# Computed band gap, work function and surface energy, films that contain oxygen

Listed below are 11 films that contain oxygen with their band gap, work function and surface energy. All values were calculated with r2SCAN, using the unnamed plane-wave code.

| crystal | crystal structure | film | band gap (eV) | work function (eV) | surface energy (J/m²) |
|---|---|---|---|---|---|
| Mg4NiO5(100) | C2/m | 17.1 Å | 0.00 | 4.2 | 3.433 |
| MgZnO2(100) | Cmmm | 11.6 Å | 0.00 | 6.0 | 3.189 |
| NbO(110) | Pm-3m | 16.8 Å | 0.00 | 3.2 | 2.384 |
| Nb2Cu3O8(010) | P-1 | 9.6 Å | 0.00 | 3.4 | 2.368 |
| WO3(11-20) | P6/mmm | 5.0 Å | 0.00 | 5.9 | 2.103 |
| ZrTi2O(100) | Cmmm | 7.0 Å | 0.00 | 3.9 | 1.970 |
| GaCuO2(10-10) | R-3m | 6.0 Å | 0.00 | 6.0 | 1.829 |
| IrO2(110) | I4_1/amd | 8.2 Å | 0.00 | 6.3 | 1.818 |
| Zr3O2(10-11) | R-3c | 9.2 Å | 0.00 | 2.9 | 1.768 |
| TiWO4(100) | Pmma | 7.9 Å | 0.00 | 4.5 | 1.028 |
| InCuO2(11-20) | P3m1 | 7.0 Å | 0.00 | 4.7 | 0.697 |

Of the crystals listed, Mg4NiO5(100) has the highest surface energy (3.433 J/m²). The lowest belongs to InCuO2(11-20) (0.697 J/m²). In this set, the work function does not follow the surface energy in any clear way.